**Electron–phonon coupling constant and minimum optical phonon frequency of crystals of two elements**

The table below covers 12 crystals of two elements and gives the electron–phonon coupling constant and minimum optical phonon frequency of each. PBEsol calculations in the unnamed code supply every value.

```json
[
  {"crystal": "Au2Pt (Immm)", "electron–phonon coupling λ": 0.1, "min. optical phonon at Γ (cm⁻¹)": 86},
  {"crystal": "Cu7Rh (Fm-3m)", "electron–phonon coupling λ": 0.1, "min. optical phonon at Γ (cm⁻¹)": 109},
  {"crystal": "Ag5Pt3 (R-3m)", "electron–phonon coupling λ": 0.2, "min. optical phonon at Γ (cm⁻¹)": 80},
  {"crystal": "NbW3 (P4/mmm)", "electron–phonon coupling λ": 0.2, "min. optical phonon at Γ (cm⁻¹)": 151},
  {"crystal": "Al5Mo (R32)", "electron–phonon coupling λ": 0.3, "min. optical phonon at Γ (cm⁻¹)": 168},
  {"crystal": "TaBe2 (cubic Laves)", "electron–phonon coupling λ": 0.3, "min. optical phonon at Γ (cm⁻¹)": 172},
  {"crystal": "TaMo (Cmmm)", "electron–phonon coupling λ": 0.3, "min. optical phonon at Γ (cm⁻¹)": 174},
  {"crystal": "Nb2C (CdI2 type)", "electron–phonon coupling λ": 0.4, "min. optical phonon at Γ (cm⁻¹)": 155},
  {"crystal": "V3Cu2 (I4/mmm)", "electron–phonon coupling λ": 0.5, "min. optical phonon at Γ (cm⁻¹)": 152},
  {"crystal": "Nb3Cu2 (I4/mmm)", "electron–phonon coupling λ": 0.5, "min. optical phonon at Γ (cm⁻¹)": 105},
  {"crystal": "In2Rh (I4/mcm)", "electron–phonon coupling λ": 0.6, "min. optical phonon at Γ (cm⁻¹)": 71},
  {"crystal": "TaRe2 (CdI2 type)", "electron–phonon coupling λ": 0.8, "min. optical phonon at Γ (cm⁻¹)": 128}
]
```

TaMo has the highest minimum optical phonon frequency in the table, at 174 cm⁻¹, and In2Rh has the lowest, at 71 cm⁻¹. Across these crystals, the electron–phonon coupling constant and the minimum optical phonon frequency do not relate in any obvious pattern. The 3 crystals that contain tantalum have a mean minimum optical phonon frequency of 158 cm⁻¹. The others average 120 cm⁻¹.